Calculated outward shift of the neighbours and maximum shift of a host atom of point defects in crystals that contain antimony

The table below lists the outward shift of the neighbours and maximum shift of a host atom of 13 point defects in crystals that contain antimony, all calculated with GFN1-xTB in tblite.

```
crystal      crystal structure                                                      defect  mean outward shift of neighbours (Å)  max. shift of a host atom (Å)
Al4SbAsP2                  R3m  P-on-Al antisite (next to 1 As and 3 Sb), cell of 32 atoms                                  0.19                           0.42
Al5SbAs3P                  R3m                          Sb-on-P antisite, cell of 40 atoms                                  0.19                           0.33
B4SbP3                   P-43m                           P-on-B antisite, cell of 32 atoms                                  0.14                           0.27
Ga5SbAs4                    Cm           Sb-on-As antisite (site 2 of 4), cell of 30 atoms                                  0.14                           0.17
Al3GaSbAs2P               Amm2  Ga-on-Al antisite (next to 2 As and 2 P), cell of 32 atoms                                  0.06                           0.07
Al12Sb2AsP9                 Cm            P-on-Al antisite (site 8 of 8), cell of 24 atoms                                  0.04                           0.42
Al4SbP3                     Cm                  Al vacancy (site 4 of 4), cell of 31 atoms                                  0.00                           0.13
Pt7Sb                    Fm-3m                Pt vacancy (next to 12 Pt), cell of 31 atoms                                 −0.10                           0.10
Al3Ga3SbAs5               P3m1                         As-on-Sb antisite, cell of 48 atoms                                 −0.13                           0.18
Al4SbAs2P                P-42m                         As-on-Sb antisite, cell of 64 atoms                                 −0.15                           0.15
In4SbP3                  I-42m                          P-on-Sb antisite, cell of 32 atoms                                 −0.18                           0.18
In4SbAsP2                 Pmm2  As-on-In antisite (next to 2 P and 2 Sb), cell of 32 atoms                                 −0.33                           0.71
Ga4SbAs3                 P-43m                                As vacancy, cell of 31 atoms                                 −0.47                           0.63
```

The maximum shift of a host atom spans a range from 0.07 Å for the Ga-on-Al antisite in Al3GaSbAs2P to 0.71 Å for the As-on-In antisite in In4SbAsP2. In this table, the maximum shift of a host atom and the outward shift of the neighbours show no clear relation to each other.